Table of maximum zone-centre phonon frequency without LO shift, elastic constant C44 and elastic constant C12 for crystals of space group P3m1

12 crystals of space group P3m1. Columns: maximum zone-centre phonon frequency without LO shift, elastic constant C44 and elastic constant C12. Values calculated with PBEsol, run in VASP.

```
crystal     max. phonon at Γ, no LO shift (cm⁻¹)  C44 (GPa)  C12 (GPa)
CsTiTlCl6                                 328.61       2.90         12
Ca2BiCl                                   234.37       5.63         21
Mg2AsI                                    342.57       4.96         32
GaIn2As3                                  246.33      26.59         39
ZnCd2TeS2                                 295.60      15.64         40
AlIn2As3                                  348.92      26.41         41
Al2InAs3                                  362.94      29.99         43
ZnCd5Se3S3                                315.03      15.16         45
Al2GaAsN2                                 621.96      23.66         56
Si7Sn                                     482.98      40.69         63
NbSiC2                                    715.19      58.16        127
AlGaCO                                    656.61      68.62        153
```

Where the elastic constant C44 is higher, the elastic constant C12 is mostly higher too. GaIn2As3 vs ZnCd5Se3S3: the elastic constant C44 of GaIn2As3 is higher (26.59 GPa vs 15.16 GPa), its elastic constant C12 lower (39 GPa vs 45 GPa). Contrary to the trend. Al2InAs3 and Al2GaAsN2 also go against the trend: Al2InAs3 has the higher elastic constant C44 (29.99 GPa vs. 23.66 GPa), but its elastic constant C12 is lower (43 GPa vs. 56 GPa). The highest elastic constant C12 belongs to AlGaCO (153 GPa) and the lowest to CsTiTlCl6 (12 GPa).

Not all of these crystals are necessarily makeable. This type of calculation does not decide that, and some exist only on paper.